Calculated elastic constant C11, elastic constant C13 and transverse speed of sound of crystals of space group P4/mmm

We calculated the elastic constant C11, elastic constant C13 and transverse speed of sound of 7 crystals of space group P4/mmm with PBEsol in the unnamed plane-wave code. The table collects the results.

| crystal | C11 (GPa) | C13 (GPa) | transverse speed of sound (km/s) |
|---|---|---|---|
| NiIrSn4 | 157.9 | 80 | 2.007 |
| CoCuSn4 | 132.6 | 59 | 2.072 |
| Ta5Mo3 | 376.4 | 167 | 2.098 |
| Re3W | 566.5 | 320 | 2.488 |
| YGaN2 | 327.6 | 105 | 4.125 |
| TiSF2 | 245.0 | 26 | 4.353 |
| FeSi2 | 367.2 | 104 | 5.103 |

A higher elastic constant C13 mostly goes with a higher elastic constant C11. NiIrSn4 runs against this tendency: its elastic constant C13 is higher than that of TiSF2 (80 GPa vs. 26 GPa), but its elastic constant C11 is lower (157.9 GPa vs. 245.0 GPa).